For 11 crystals of space group C2/m that contain tellurium, the table gives volume per atom and density. Everything in it was computed with LDA in VASP 6.6.1. The mean atomic mass column comes straight from the formula, not from the calculations.

| crystal | mean atomic mass (u) | volume per atom (Å³) | density (g/cm³) |
|---|---|---|---|
| Sb4Te5Se | 120.4 | 30.0 | 6.7 |
| Cd4Te2SeS | 102.0 | 23.3 | 7.3 |
| Sn4Te2SeS | 105.1 | 27.2 | 6.4 |
| Ca2Mg4Te3S3 | 54.7 | 22.9 | 4.0 |
| CoGeTe2 | 96.7 | 20.2 | 7.9 |
| Ge4Te2SeS | 82.1 | 22.4 | 6.1 |
| CsSc3Au2Te6 | 118.9 | 28.8 | 6.9 |
| SnPb5Te6 | 160.0 | 32.3 | 8.2 |
| Pb4Te2SeS | 149.4 | 29.3 | 8.5 |
| Ge5Sn2Te7 | 106.7 | 26.8 | 6.6 |
| InTe | 121.2 | 29.5 | 6.8 |

Crystals with a larger volume per atom mostly have a higher mean atomic mass as well, though not in every case. Sb4Te5Se and Pb4Te2SeS go against it. The volume per atom of Sb4Te5Se is larger than that of Pb4Te2SeS (30.0 Å³ and 29.3 Å³), but the mean atomic mass of Sb4Te5Se is lower: 120.4 u compared with 149.4 u. At the top end for volume per atom is SnPb5Te6 with 32.3 Å³. At the bottom is CoGeTe2 with 20.2 Å³.